In this example we computed the distance to the site's neighbours and change in volume per atom of 13 point defects in crystals that contain carbon. Every calculation used PET-OMat-S and was run in UPET.

```
crystal     crystal structure                      defect  mean distance to neighbours (Å)  change in volume (%)
NaIn2TlC2               P-6m2  Pb-doped, cell of 24 atoms                             3.63                -0.540
Zr2InC               P6_3/mmc  Cd-doped, cell of 32 atoms                             3.28                -0.044
ZnSnSeC            I2_12_12_1                    12.5% As                             2.57                -0.222
Ti3MoCN3                 Amm2  Bi-doped, cell of 32 atoms                             2.34                 4.337
TiTa3C4                 Pm-3m                       25% W                             2.24                 0.072
Ti2Ta2NbC5                R3m                       25% W                             2.19                 0.265
Hf3GaC                   Cmcm                    8.33% Mn                             2.11                -2.201
NbWSi3C5                 P3m1  Ta-doped, cell of 40 atoms                             2.09                -0.047
Si3C                      R3m                       25% B                             2.03                 1.279
SiC                    P6_3mc                    3.12% Ga                             2.00                 0.713
Fe3C                     Pnma  Mn-doped, cell of 32 atoms                             2.00                -0.119
Si5PbC6                  P3m1   N-doped, cell of 36 atoms                             1.95                -0.647
SnC3O8                     C2  Ga-doped, cell of 24 atoms                             1.89                 9.255
```

The largest distance to the site's neighbours in the table belonged to Pb-doped NaIn2TlC2, with 3.63 Å, and the smallest to Ga-doped SnC3O8, with 1.89 Å. Sorting the crystals by distance to the site's neighbours did not put the change in volume per atom in any clear order.